How point defects in crystals that contain scandium compare in defect formation energy and outward shift of the neighbours

VASP calculations at the PBEsol level supplied the defect formation energy and outward shift of the neighbours of the 17 point defects in crystals that contain scandium collected here.

```
crystal     crystal structure                                                    defect  defect formation energy (eV)  mean outward shift of neighbours (Å)
ScSn3                P6_3/mmc                       Sc-on-Sn antisite, cell of 24 atoms                        -1.579                                   0.0
Sc2Te2Se                    –  Se-on-Te antisite (6-fold site), sheet, cell of 35 atoms                        -0.696                                  -0.1
ScHfSi               P6_3/mmc                              Hf vacancy, cell of 35 atoms                         0.096                                   0.0
ScCoTe                  P-43m                              Co vacancy, cell of 23 atoms                         0.380                                   0.0
YScInN3                  I4mm  N vacancy (next to 4 In, 1 Sc and 1 Y), cell of 29 atoms                         1.776                                   0.0
ScRuB                   P-62m                              Ru vacancy, cell of 26 atoms                         2.032                                   0.0
Sc3InN4                  R-3m       N vacancy (next to 3 In and 3 Sc), cell of 31 atoms                         2.044                                   0.0
Sc6InN7                  R-3m                 N vacancy (site 3 of 4), cell of 41 atoms                         3.479                                   0.1
Y3Sc2InN6                Pmm2          In-on-Y antisite (site 3 of 3), cell of 24 atoms                         3.964                                   0.0
Sc3AlN4                P4/mmm                N vacancy (next to 6 Sc), cell of 31 atoms                         3.993                                   0.1
ScInSi2O7                  C2                 O vacancy (site 2 of 4), cell of 32 atoms                         4.888                                   0.2
Sc6ZnGeN8               P-42m         Zn-on-Sc antisite (site 3 of 3), cell of 32 atoms                         4.915                                   0.0
LaSc2BiO6                  R3                 O vacancy (3-fold site), cell of 29 atoms                         4.991                                   0.1
Sc2AlIn2N5                R3m                              Al vacancy, cell of 39 atoms                         7.356                                   0.1
ScAlCu2O4                P2/m                              Al vacancy, cell of 31 atoms                         8.438                                   0.3
ScAlN2                     Cm                Sc vacancy (site 3 of 3), cell of 35 atoms                         8.685                                   0.1
ScAl3O6                    R3                Al vacancy (site 3 of 3), cell of 39 atoms                        11.938                                   0.2
```

At the top stands the Al vacancy in ScAl3O6, whose defect formation energy of 11.938 eV is the highest in the table. At the other end lies the Sc-on-Sn antisite in ScSn3, at -1.579 eV. In most rows, outward shift of the neighbours and defect formation energy move together: a larger outward shift of the neighbours usually comes with a higher defect formation energy. The rule does not hold for every pair. The N vacancy in Sc6InN7 has a larger outward shift of the neighbours than the Zn-on-Sc antisite in Sc6ZnGeN8 (0.1 Å against 0.0 Å), yet a lower defect formation energy (3.479 eV against 4.915 eV). The O vacancy in ScInSi2O7 and the Sc vacancy in ScAlN2 break the pattern as well. At 0.2 Å, the O vacancy in ScInSi2O7 has the larger outward shift of the neighbours of the two, compared with 0.1 Å for the Sc vacancy in ScAlN2, and its defect formation energy is nevertheless lower, at 4.888 eV against 8.685 eV. The 5 crystals that contain aluminium have a mean defect formation energy of 8.082 eV, against 2.191 eV for the rest.

The defects are neutral, and their energies refer to atoms exchanged with the pure elements.